Below are 9 oxygen vacancies in crystals that contain oxygen with their defect formation energy, outward shift of the neighbours and maximum shift of a host atom. The values come from MACE-MPA-0+D3(BJ) calculations in MACE 0.3.16.

| crystal | crystal structure | defect | defect formation energy (eV) | mean outward shift of neighbours (Å) | max. shift of a host atom (Å) |
|---|---|---|---|---|---|
| Y2Hf2O7 | C2/m | O vacancy (4-fold site), cell of 32 atoms | 6.6 | 0.104 | 0.17 |
| K3Ta2NbO9 | P-3m1 | O vacancy (next to 2 Ta), cell of 29 atoms | 5.3 | 0.180 | 0.18 |
| Mg3Zn2O5 | C2/m | O vacancy (next to 3 Mg and 3 Zn), cell of 29 atoms | 5.8 | -0.066 | 0.28 |
| ZrTi3O8 | Pm | O vacancy (site 8 of 8), cell of 23 atoms | 5.3 | 0.128 | 0.37 |
| SbOF | Pnma | O vacancy, cell of 23 atoms | 4.2 | -0.033 | 0.43 |
| LiNbGeO5 | Pnma | O vacancy (site 1 of 4), cell of 31 atoms | 3.8 | -0.445 | 0.46 |
| Zn2CdO3 | Cmc2_1 | O vacancy (site 2 of 3), cell of 23 atoms | 3.5 | -0.158 | 0.47 |
| Mg3H4O5 | P-3m1 | O vacancy (site 2 of 3), cell of 47 atoms | 4.5 | -0.985 | 0.98 |
| LiHO | – | O vacancy, sheet, cell of 23 atoms | 4.7 | -1.060 | 1.06 |

Crystals with a larger outward shift of the neighbours mostly have a smaller maximum shift of a host atom. The tendency does not hold for the O vacancy in K3Ta2NbO9 and the O vacancy in Y2Hf2O7. Although the O vacancy in K3Ta2NbO9 has the larger outward shift of the neighbours of the two (0.180 Å, 0.104 Å), its maximum shift of a host atom of 0.18 Å is larger than the 0.17 Å of the O vacancy in Y2Hf2O7. The largest maximum shift of a host atom belongs to the O vacancy in LiHO (1.06 Å) and the smallest to the O vacancy in Y2Hf2O7 (0.17 Å). The defects are neutral, and their energies are for atoms exchanged with the pure elements.